## Calculated change in volume per atom and distance to the site's neighbours for silicon-doped crystals

The table gives calculated values of the change in volume per atom and distance to the site's neighbours for 13 silicon-doped crystals. The calculations were done in MACE 0.3.16 with MACE-MPA-0+D3(BJ).

```
crystal       crystal structure                      defect  change in volume (%)  mean distance to neighbours (Å)
GaBP2                      P3m1  Si-doped, cell of 36 atoms                −0.605                             2.21
WS2                    P6_3/mmc  Si-doped, cell of 24 atoms                 1.279                             2.36
Na3InP2O8                  C2/m  Si-doped, cell of 56 atoms                 0.173                             1.64
NbAlO4                     Pnc2  Si-doped, cell of 24 atoms                −2.287                             1.82
AlGa2In3P6                 P3m1  Si-doped, cell of 36 atoms                −0.543                             2.31
TaBO4                  I4_1/amd  Si-doped, cell of 36 atoms                 2.739                             1.59
AlPO4                    C222_1  Si-doped, cell of 24 atoms                −3.953                             1.63
CdGeAs2                   I-42d  Si-doped, cell of 32 atoms                −0.799                             2.37
AlGa4InAs2P4                 Cm  Si-doped, cell of 36 atoms                 0.556                             2.39
GaInSe2                     R3m  Si-doped, cell of 28 atoms                −0.799                             2.44
AlIn3N4                      Pm  Si-doped, cell of 32 atoms                −1.168                             1.81
B3AsP2                     Pmm2  Si-doped, cell of 24 atoms                 3.616                             2.20
GaInO3                      R32  Si-doped, cell of 40 atoms                −1.212                             1.85
```

The distance to the site's neighbours and the change in volume per atom do not seem to be related in any clear way for these crystals. The 5 crystals that contain oxygen have a mean distance to the site's neighbours of 1.71 Å, while the others have a mean distance to the site's neighbours of 2.26 Å. The distance to the site's neighbours ranges from 1.59 Å for Si-doped TaBO4 up to 2.44 Å for Si-doped GaInSe2.